Calculated volume per atom and density for crystals that contain aluminium

This table gives computed volume per atom and density for 12 crystals that contain aluminium. The calculations used PBEsol as implemented in the unnamed code. We list the mean atomic mass for reference. It derives from the formula, not from the calculations.

```
crystal       structure  volume per atom (Å³)  density (g/cm³)  mean atomic mass (u)
Al8Ag3Au4Pt          P1                16.605             9.52                    95
Ba10Al10InSn       Pmm2                31.187             4.54                    85
AlGa2In3As6        P3m1                25.415             5.23                    80
AlGaIn2As4           Pm                25.285             5.14                    78
Nb6AlSnC2         Fm-3m                15.784             7.65                    73
LiAlTe2            P3m1                25.926             4.63                    72
Al4Sb3P           P-43m                26.731             3.92                    63
Al2GaInSbN3          P1                15.455             5.40                    50
Al2In2P3N          P3m1                20.292             3.99                    49
CaAl2Ga2          P-3m1                21.899             3.54                    47
Nb3Al3C5       P6_3/mmc                11.054             5.73                    38
LaTiAl2O6        P4/nbm                10.051             5.56                    34
```

The volume per atom spans from 10.051 Å³ for LaTiAl2O6 to 31.187 Å³ for Ba10Al10InSn. Crystals with a higher density tend to have a smaller volume per atom. The trend is not strict. Al8Ag3Au4Pt and LaTiAl2O6 run against this trend. Al8Ag3Au4Pt has the higher density (9.52 g/cm³ against 5.56 g/cm³). Yet its volume per atom is larger (16.605 Å³ against 10.051 Å³). Although its atoms take up more room, Al8Ag3Au4Pt is denser than LaTiAl2O6. Its atoms are heavier on average, at 95 u against 34 u. Density equals mean atomic mass over volume per atom. The higher mass of Al8Ag3Au4Pt fully accounts for its higher density.